The table below lists the minimum direct gap and elastic constant C12 of 8 crystals of space group P4/mmm that contain nitrogen, all calculated with PBEsol in VASP 6.6.1.

| crystal | minimum direct gap (eV) | C12 (GPa) |
|---|---|---|
| Sc2GaInN4 | 0.6 | 125.4 |
| Y2Sc5InN8 | 0.1 | 99.4 |
| ScInN2 | 0.9 | 83.5 |
| ScAl2InN4 | 0.9 | 61.4 |
| Al3InN4 | 3.1 | 48.0 |
| Sr6SbPN2 | 0.3 | 19.4 |
| CsN3 | 3.9 | 8.2 |
| KN3 | 3.5 | 5.5 |

Where the minimum direct gap is larger, the elastic constant C12 is mostly lower. The tendency has exceptions, among them ScInN2 and Sr6SbPN2. Although the minimum direct gap of ScInN2 is larger, at 0.9 eV against 0.3 eV, its elastic constant C12 is higher: 83.5 GPa against 19.4 GPa.